# Minimum direct gaps computed for a set of crystals of three elements

Calculations with PBE in FLEUR gave the minimum direct gaps of the 6 crystals of three elements listed here. The crystal structures had been relaxed with PBEsol before these calculations. Unlike the other columns, the mean atomic mass was obtained from the formula alone.

| crystal | structure | mean atomic mass (u) | minimum direct gap (eV) |
|---|---|---|---|
| AlB2N3 | I-4m2 | 15 | 3.585 |
| Ga3AlN4 | P-43m | 37 | 2.365 |
| Mg3Te2S | P3m1 | 60 | 1.715 |
| NaTlO2 | R-3m | 65 | 0.807 |
| La2AsN | P3m1 | 92 | 1.223 |
| CdHgS2 | P-4m2 | 94 | 0.303 |

A larger minimum direct gap generally went together with a lower mean atomic mass. One exception was La2AsN: its minimum direct gap was larger than that of NaTlO2 (1.223 eV against 0.807 eV), yet its mean atomic mass was higher (92 u against 65 u). The mean minimum direct gap was 2.391 eV for the 3 crystals that contain nitrogen, and 0.942 eV for the rest. The calculated minimum direct gap was largest for AlB2N3 (3.585 eV) and smallest for CdHgS2 (0.303 eV).